**Maximum shift of a host atom and defect formation energy in a set of point defects in crystals that contain germanium**

This table gathers calculated maximum shift of a host atom and defect formation energy for 10 point defects in crystals that contain germanium. The calculations were done in UPET 0.3.1 with PET-OMat-S.

```
crystal   crystal structure                                                       defect  max. shift of a host atom (Å)  defect formation energy (eV)
Si2GeC                P-4m2                            Li interstitial, cell of 33 atoms                           0.09                         0.447
Si5GeN8                R-3m          N vacancy (next to 1 Ge and 3 Si), cell of 27 atoms                           0.14                         3.483
CeMn2Ge2             I4/mmm                                 Ce vacancy, cell of 24 atoms                           0.05                         3.586
NiPtSiGe             P2_1/m                                 Pt vacancy, cell of 31 atoms                           0.22                         2.035
SrGe2             CdI2 type                            Sr interstitial, cell of 28 atoms                           1.59                         3.108
Si2GeN4                  Cc                            Cu interstitial, cell of 29 atoms                           0.44                         5.778
Ge4SN4O                  Cm                    N vacancy (site 2 of 2), cell of 29 atoms                           0.21                         2.422
SiGe                   P3m1  Si-on-Ge antisite (next to 3 Ge and 1 Si), cell of 32 atoms                           0.05                        -0.066
BaAlGe                P-6m2                             H interstitial, cell of 25 atoms                           0.17                        -0.609
Si3Ge7                  R3m                   Ge vacancy (site 5 of 7), cell of 39 atoms                           0.45                         2.235
```

We see no clear link between the maximum shift of a host atom and the defect formation energy among these crystals. The defect energies are for neutral defects, with atoms exchanged with the pure elements.